On the maximum gap near the Fermi level and maximum atomic spin moment of point defects in crystals that contain germanium

We calculated the maximum gap near the Fermi level and maximum atomic spin moment of 7 point defects in crystals that contain germanium with vdW-DF-cx, using SIESTA, and the results are given below. The structures had been relaxed beforehand with PBEsol.

| crystal | crystal structure | defect | max. gap near the Fermi level (eV) | max. spin moment of an atom (μB) |
|---|---|---|---|---|
| K2GeF6 | P-3m1 | K vacancy, cell of 26 atoms | 6.229 | 0.06 |
| YNbGe2O8 | I-4 | Ge vacancy (site 2 of 2), cell of 23 atoms | 2.190 | 0.64 |
| Si3Ge3N8 | R3 | Si vacancy, cell of 27 atoms | 1.970 | 0.61 |
| CdGeH2O4 | Pm | H vacancy (site 2 of 2), cell of 31 atoms | 1.340 | 0.28 |
| SiGeSnN4 | Pm | 6.25% C | 0.672 | 0.57 |
| Ge3Sn3N8 | R3 | C-doped, cell of 28 atoms | 0.391 | 0.54 |
| Ge2SnN4 | Imma | 6.25% C | 0.256 | 0.34 |

The maximum gap near the Fermi level and the maximum atomic spin moment did not appear to be related in any clear way here. The smallest maximum atomic spin moment in the table belonged to the K vacancy in K2GeF6 (0.06 μB), the largest to the Ge vacancy in YNbGe2O8 (0.64 μB). For the crystals that contain nitrogen, 4 in all, the mean maximum atomic spin moment came to 0.52 μB. The others averaged 0.33 μB.